Crystals of space group P3m1: minimum direct gap and lattice parameter a

The 9 crystals of space group P3m1 in the table are listed with their minimum direct gap and lattice parameter a. These were obtained from calculations with RPBE in Quantum ESPRESSO 7.5. Unlike the other columns, the mean atomic mass is fixed by the chemical formula.

```
crystal    minimum direct gap (eV)  mean atomic mass (u)   a (Å)
MgCd2SeS2                     1.46                    65  4.2644
ZnCd2SeS2                     1.07                    72  4.2001
BeCd2SeS2                     1.54                    63  4.0574
YAlN2                         2.33                    36  3.5071
ScGaN2                        2.20                    36  3.4096
InAlN2                        0.90                    42  3.3533
ScAlN2                        3.24                    25  3.3530
AlGaInN3                      0.73                    42  3.3110
GaAlN2                        2.67                    31  3.1893
```

In most cases, a crystal whose minimum direct gap is larger has a lower mean atomic mass. MgCd2SeS2 and AlGaInN3 run against this tendency. MgCd2SeS2 has the larger minimum direct gap, 1.46 eV against 0.73 eV, but its mean atomic mass, 65 u, is higher than the 42 u of AlGaInN3. The largest minimum direct gap belongs to ScAlN2 (3.24 eV), the smallest minimum direct gap to AlGaInN3 (0.73 eV).